### Calculated volume per atom and density of crystals of space group P6_3/mmc

For 13 crystals of space group P6_3/mmc, the volume per atom and density were calculated with PET-OMAD-S+D3(BJ) using UPET. The results are given below. The mean atomic mass in the table is taken from the chemical formula, not from the calculations.

```
crystal	volume per atom (Å³)	density (g/cm³)	mean atomic mass (u)
CsLuS2	25.6	6.043	93
YAuO2	15.8	8.359	79
Ge	22.2	5.445	73
Ba3SrTa2O9	16.0	6.968	67
Ba3ReH7	16.9	5.407	55
Ag2CO3	12.9	5.895	46
Sr3ReH7	14.3	4.827	41
CuScO2	12.3	4.753	35
Ti4AlN3	10.7	5.055	33
K2CO3	15.5	2.463	23
Na2CO3	11.9	2.474	18
Li2CO3	9.2	2.230	12
LiO	7.6	2.494	11
```

Of the crystals listed, YAuO2 has the highest density (8.359 g/cm³) and Li2CO3 the lowest density (2.230 g/cm³). Crystals with a higher density tend to have a higher mean atomic mass. The tendency does not hold for LiO and K2CO3. Although LiO has the higher density, 2.494 g/cm³ compared with 2.463 g/cm³, its mean atomic mass of 11 u is lower than the 23 u of K2CO3. Down one group of the periodic table, the series Li2CO3 2.230 g/cm³, Na2CO3 2.474 g/cm³, K2CO3 2.463 g/cm³ shows no consistent direction in the density.